Table of entropy at 298 K and elastic constant C33 for crystals that contain gallium

The following entropy at 298 K and elastic constant C33 of 12 crystals that contain gallium were calculated with UPET 0.3.1 at the PET-OMAD-S level.

```
crystal,structure,entropy at 298 K (J/(K·mol of atoms)),C33 (GPa)
Ga2AsN,P-4m2,25.6,177.9
GaCuSe2,I-42d,36.9,88.4
GaIn2AsP2,I-4m2,33.1,94.3
GaInN2,R-3m,22.8,388.8
SrGaSiH,P3m1,25.9,62.0
AlGaBP3,P3m1,20.4,224.6
GaAl3N4,P-4m2,12.1,274.7
Ga3InSb4,P-4m2,40.7,66.8
Al2GaInN4,P-42m,15.4,233.7
GaTlAsP,R3m,36.1,117.1
Ga2HgS4,I-4,32.5,58.1
V2Ga,I4/mmm,27.9,247.9
```

The elastic constant C33 ranges from 58.1 GPa for Ga2HgS4 to 388.8 GPa for GaInN2. Where the entropy at 298 K is higher, the elastic constant C33 is mostly lower. Compare GaTlAsP with SrGaSiH: the entropy at 298 K is 36.1 J/(K·mol of atoms) against 25.9 J/(K·mol of atoms), while the elastic constant C33 is 117.1 GPa against 62.0 GPa, so the elastic constant C33 of GaTlAsP is higher despite its higher entropy at 298 K. The same deviation occurs for GaCuSe2 and Ga2HgS4. With an entropy at 298 K of 36.9 J/(K·mol of atoms) against 32.5 J/(K·mol of atoms), GaCuSe2 has the higher entropy at 298 K, while its elastic constant C33 (88.4 GPa) is higher than that of Ga2HgS4 (58.1 GPa). The 4 crystals that contain nitrogen have a mean elastic constant C33 of 268.8 GPa, the others one of 119.9 GPa.